Calculated volume per atom and maximum atomic spin moment of crystals that contain germanium

All entries in the table come from PBE calculations in VASP 6.6.1 and give the volume per atom and maximum atomic spin moment of 15 crystals that contain germanium.

```
crystal       structure  volume per atom (Å³)  max. spin moment of an atom (μB)
Mn3GeC           I4/mcm                 11.20                               2.2
V2Mn2Fe11Ge5       R-3m                 11.61                               2.7
V8Mn2Ge6C         P-31m                 13.02                               1.1
V4MnSi2Ge        I4/mcm                 13.09                               1.5
LaCo9Ge4         I4/mcm                 13.25                               1.2
V2MnGeP        P6_3/mmc                 13.62                               0.7
FeGe          NiAs type                 13.66                               1.7
VZnCoGe2           Pmma                 14.57                               0.0
Ta3Fe2Ge          Fd-3m                 14.84                               0.6
YMn6Ge4Sn2        P-6m2                 15.73                               2.2
CoGe3P3            P2_1                 16.97                               0.0
Nb4CrGe          P4/mcc                 17.17                               0.0
LaNiRhGe2        P4/nmm                 17.95                               0.0
LaFePtGe2         I-4m2                 19.07                               2.2
CrGeTe2            Pnnm                 25.63                               3.7
```

The largest volume per atom in the table belongs to CrGeTe2 (25.63 Å³), the smallest volume per atom to Mn3GeC (11.20 Å³). The values of volume per atom scatter without a clear dependence on maximum atomic spin moment. The mean volume per atom is 13.04 Å³ among the 6 crystals that contain manganese and 17.01 Å³ among the rest. Calculations of this kind do not show whether all of these crystals can be made. Some of them exist only on paper.